### Summary of band gap and mean nearest-neighbour distance for crystals that contain aluminium

The table lists the band gap and mean nearest-neighbour distance of 6 crystals that contain aluminium, calculated with PBE+D3(BJ) in GPAW.

```
crystal,structure,band gap (eV),mean nearest-neighbour distance (Å)
InAlN2,P3m1,0.947,1.9563
Al4SeS3,P3m1,1.268,2.3481
Al2InP3,P3m1,1.255,2.3850
Al8CuAg3,C222,0.000,2.6041
AlSn,C2/m,0.000,2.8107
AlSn,R-3m,0.000,3.0848
```

As a tendency, crystals with a larger mean nearest-neighbour distance showed a smaller band gap. Al4SeS3 and InAlN2 went against this. Al4SeS3 had the larger mean nearest-neighbour distance, 2.3481 Å against 1.9563 Å, but its band gap, 1.268 eV, was larger than the 0.947 eV of InAlN2.